For 8 films that contain oxygen, the table gives the mean nearest-neighbour distance and surface energy as calculated with MACE-MPA-0 in MACE.

```
crystal         crystal structure    film  mean nearest-neighbour distance (Å)  surface energy (J/m²)
YCuTeO(11-20)                P3m1   4.0 Å                                2.197                   0.34
SrZrO2(11-20)                 R3m   5.5 Å                                2.122                   0.46
ZrO2(100)                  P2_1/c  10.1 Å                                2.066                   1.30
Y2TeO6(10-11)                 R-3  14.7 Å                                1.990                   0.76
Zn3CdO4(11-20)               P3m1   8.2 Å                                1.984                   0.71
Li2ZnGeO4(010)               C2/m   5.8 Å                                1.894                   0.95
MgSiO3(100)                  C2/m  18.8 Å                                1.719                   0.20
MgBe3O4(010)                   Cm   4.3 Å                                1.606                   1.07
```

The surface energy ranges from 0.20 J/m² for MgSiO3(100) to 1.30 J/m² for ZrO2(100). In this table, mean nearest-neighbour distance and surface energy show no clear relation.